# On the maximum zone-centre phonon frequency without LO shift and elastic constant C11 of crystals of space group P4/mmm

Calculations with EAM in LAMMPS 22 Jul 2025 yield the maximum zone-centre phonon frequency without LO shift and elastic constant C11 of 8 crystals of space group P4/mmm, which the table collects. Only the mean atomic mass comes from the formula. It is not an outcome of the calculations.

| crystal | mean atomic mass (u) | max. phonon at Γ, no LO shift (cm⁻¹) | C11 (GPa) |
|---|---|---|---|
| Al5Ni | 32.27 | 291.9 | 133.96 |
| FePd6Pt | 111.18 | 222.4 | 251.39 |
| Co6NiPt | 75.92 | 302.6 | 221.66 |
| TaAl5CuW | 70.41 | 302.1 | 125.56 |
| FeCu | 59.70 | 266.8 | 211.60 |
| ZrCu2Pd | 81.18 | 261.7 | 211.99 |
| FeAgPd6 | 100.28 | 219.8 | 221.40 |
| Co5Ni2Pt3 | 99.73 | 299.1 | 290.66 |

Of the crystals in the table, Co5Ni2Pt3 has the highest elastic constant C11, 290.66 GPa, and TaAl5CuW the lowest elastic constant C11, 125.56 GPa. On the whole, a higher elastic constant C11 goes with a higher mean atomic mass. Compare Al5Ni and TaAl5CuW: the first has the higher elastic constant C11, 133.96 GPa against 125.56 GPa, but its mean atomic mass is lower, 32.27 u against 70.41 u. Averaged over the 3 crystals that contain platinum, the elastic constant C11 is 254.57 GPa. Over the remaining crystals it is 180.90 GPa.